**Crystals that contain gallium, with calculated density, volume per atom and Debye temperature**

The following values of density, volume per atom and Debye temperature were obtained by calculation for 9 crystals that contain gallium. All calculations used PET-OMAD-S+D3(BJ) as implemented in UPET.

| crystal | structure | density (g/cm³) | volume per atom (Å³) | elastic Debye temperature (K) |
|---|---|---|---|---|
| Sc2AlGa2N5 | R3m | 5.608 | 9.66 | 816.1 |
| GaIn2Sb2As | Imm2 | 5.852 | 29.22 | 209.0 |
| GaInN2 | R-3m | 8.193 | 10.77 | 539.5 |
| Ga2In3As5 | Imm2 | 5.677 | 25.11 | 252.9 |
| ScAl4GaN6 | Cm | 3.864 | 10.98 | 711.0 |
| GaBiSO6 | P312 | 6.779 | 11.07 | 489.6 |
| Sc2Al3GaN6 | Amm2 | 4.813 | 9.33 | 945.9 |
| AlGaInN3 | P2_1 | 5.834 | 12.03 | 557.2 |
| Al2Ga4P3N3 | C222 | 4.416 | 14.66 | 520.4 |

A higher Debye temperature mostly goes together with a smaller volume per atom in this table. Compared with GaInN2, ScAl4GaN6 has a higher Debye temperature, 711.0 K against 539.5 K. Its volume per atom, however, is larger: 10.98 Å³ against 10.77 Å³.

It should be recorded that calculations of this type do not settle whether the crystals can be made, and some have not been made.